The table below gives the band gaps of 11 crystals that contain lithium, as calculated with LDA in Quantum ESPRESSO. All structures used here were first relaxed with PBEsol. It should be understood that the mean atomic mass follows from the formula and is not a calculated result.

| crystal | band gap (eV) | mean atomic mass (u) |
|---|---|---|
| Li4NCl (R-3m) | 1.67 | 12.87 |
| Li2MgC2O6 (R-3) | 4.40 | 14.38 |
| Li4ZnFeO4 (P-3m1) | 0.00 | 21.30 |
| Li12WMoN8 (P-4m2) | 2.85 | 21.60 |
| Li2ZrN2 (P-3m1) | 1.68 | 26.62 |
| KLiMoO4 (Cm) | 3.98 | 29.43 |
| LiNbO3 (Pnma) | 2.56 | 29.57 |
| LiAg3H4F8 (R-3m) | 1.61 | 30.41 |
| NaLiTa2O6 (R3) | 4.51 | 48.78 |
| LiYSe2 (R-3m) | 1.31 | 63.45 |
| LiI (rock salt) | 4.26 | 66.92 |

The mean atomic mass and the band gap do not appear to be related in any systematic way here. Li4ZnFeO4 and Li12WMoN8 have nearly the same mean atomic mass (21.30 u and 21.60 u) but clearly different values of band gap (0.00 eV and 2.85 eV). The band gap ranges from 0.00 eV for Li4ZnFeO4 to 4.51 eV for NaLiTa2O6.

With LDA, calculated band gaps generally fall below those found by measurement.